This table holds calculated values of effective hole mass and band gap for 6 crystals that contain gallium. The calculations used PBEsol and were run in GPAW 26.7.0. The crystal structures had been relaxed with PBE before these calculations.

| crystal | structure | hole mass (mₑ) | band gap (eV) |
|---|---|---|---|
| Ga2AsP | R3m | 0.1 | 0.7 |
| Al2Ga2AsP3 | Cm | 0.2 | 1.3 |
| ScAl2GaN4 | P4mm | 0.3 | 0.7 |
| Sc3AlGa2N6 | C2/m | 0.6 | 1.2 |
| ScAl2Ga2N5 | P-1 | 0.7 | 2.1 |
| YGa2N3 | P3m1 | 2.4 | 1.4 |

The effective hole mass and the band gap tend to move together. Where the effective hole mass is larger, the band gap is mostly larger too. An exception appears between ScAl2GaN4 (effective hole mass 0.3 mₑ, band gap 0.7 eV) and Al2Ga2AsP3 (effective hole mass 0.2 mₑ, band gap 1.3 eV). The effective hole mass is larger for ScAl2GaN4, but its band gap is smaller.